Calculated values of change in volume per atom and substitution energy for 12 phosphorus-doped crystals are given below. All runs used PBEsol in GPAW.

\begin{tabular}{lrrrr}
\hline
crystal & crystal structure & defect & change in volume (\%) & substitution energy (eV) \\
\hline
GeSn2Te2Se & P3m1 & P-doped, cell of 24 atoms & -2.83 & 0.61 \\
SnTe & rock salt & P-doped, cell of 32 atoms & -2.49 & 0.86 \\
Si7Ge & Cm & P-doped, cell of 32 atoms & -0.86 & 0.13 \\
MgSiAs2 & I-42d & P-doped, cell of 32 atoms & -0.74 & -0.24 \\
Si5Ge3 & Cm & P-doped, cell of 32 atoms & -0.57 & 0.20 \\
Si2Ge & P3m1 & P-doped, cell of 48 atoms & -0.33 & 0.25 \\
Si5Ge7 & R3 & P-doped, cell of 24 atoms & -0.18 & 0.29 \\
Na6ZnSe4 & P6\_3mc & P-doped, cell of 44 atoms & 0.00 & 2.82 \\
Al4C3 & R-3m & P-doped, +1.5\% biaxial strain in the (0001) plane, cell of 28 atoms & 2.10 & 1.49 \\
CdO & rock salt & P-doped, cell of 32 atoms & 3.30 & 3.94 \\
La2O3 & P-3m1 & P-doped, +1.5\% biaxial strain in the (0001) plane, cell of 30 atoms & 3.54 & 5.60 \\
LiRhB2 & P-6m2 & P-doped, cell of 24 atoms & 4.20 & 0.91 \\
\hline
\end{tabular}

The table showed a tendency for the substitution energy to be higher in crystals whose change in volume per atom was larger. P-doped MgSiAs2 and P-doped GeSn2Te2Se were one exception. Although P-doped MgSiAs2 had the larger change in volume per atom (-0.74 %, against -2.83 % for P-doped GeSn2Te2Se), its substitution energy of -0.24 eV was lower than the 0.61 eV of P-doped GeSn2Te2Se. The change in volume per atom was largest for P-doped LiRhB2 (4.20 %) and smallest for P-doped GeSn2Te2Se (-2.83 %). The defects were neutral. Their energies were taken with atoms exchanged with the pure elements.